## Films with (11-20) faces with their computed minimum direct gap, ionisation energy and electron affinity

This entry collects 8 films with (11-20) faces. For each one, the minimum direct gap, ionisation energy and electron affinity were calculated with PW91, and the runs were done in GPAW. Structures were relaxed with PBEsol first, and the properties were then calculated on those fixed structures with a different method.

```
crystal           crystal structure   film  minimum direct gap (eV)  ionisation energy (eV)  electron affinity (eV)
ZnCdHgSe3(11-20)               P3m1  4.2 Å                      1.7                    5.66                    3.93
SrCaF4(11-20)                  R-3m  7.9 Å                      5.6                    6.72                    1.15
Si2GeC(11-20)                   R3m  3.5 Å                      1.1                    4.92                    4.07
AlGaInSb3(11-20)               P3m1  8.9 Å                      1.1                    4.71                    3.97
ScGaN2(11-20)                  P3m1  5.0 Å                      1.6                    4.51                    2.95
Zn2TeSe(11-20)                 P3m1  8.3 Å                      2.0                    5.53                    3.50
ZnCd2Te3(11-20)                P3m1  9.0 Å                      1.6                    5.27                    3.62
Ga2PN(11-20)                   P3m1  5.3 Å                      1.3                    5.44                    4.37
```

Looking down the table, you will see that a smaller minimum direct gap mostly comes with a larger electron affinity, although not in every case. There are exceptions, ZnCdHgSe3(11-20) among them. Its electron affinity (3.93 eV) is larger than that of ScGaN2(11-20) (2.95 eV), while its minimum direct gap (1.7 eV) is larger than that of ScGaN2(11-20) (1.6 eV).